The table below lists the Fermi velocities of 11 crystals of two elements, calculated with r2SCAN+SOC in the unnamed plane-wave code. These calculations start from structures that had already been relaxed with PBE. The calculations do not produce the mean atomic mass, which is determined by the formula of each crystal.

| crystal | mean Fermi velocity (×10⁵ m/s) | mean atomic mass (u) |
|---|---|---|
| InAg3 (Cu3Au type) | 12.439 | 110 |
| HfN (rock salt) | 10.844 | 96 |
| AlAg (R-3m) | 9.938 | 67 |
| NbSi2 (I4/mmm) | 7.304 | 50 |
| VSi2 (I4/mmm) | 5.337 | 36 |
| NaTl (Fd-3m) | 4.441 | 114 |
| ZrNb2 (Fmmm) | 4.140 | 92 |
| ZrTa2 (Fmmm) | 4.021 | 151 |
| PtRh (P4/mmm) | 3.801 | 149 |
| NbN (wurtzite) | 3.290 | 53 |
| HfTi3 (P4/mmm) | 2.838 | 81 |

In terms of Fermi velocity, the extremes are InAg3 (12.439 ×10⁵ m/s) and HfTi3 (2.838 ×10⁵ m/s). Within this set, knowing the mean atomic mass of a crystal says little about its Fermi velocity.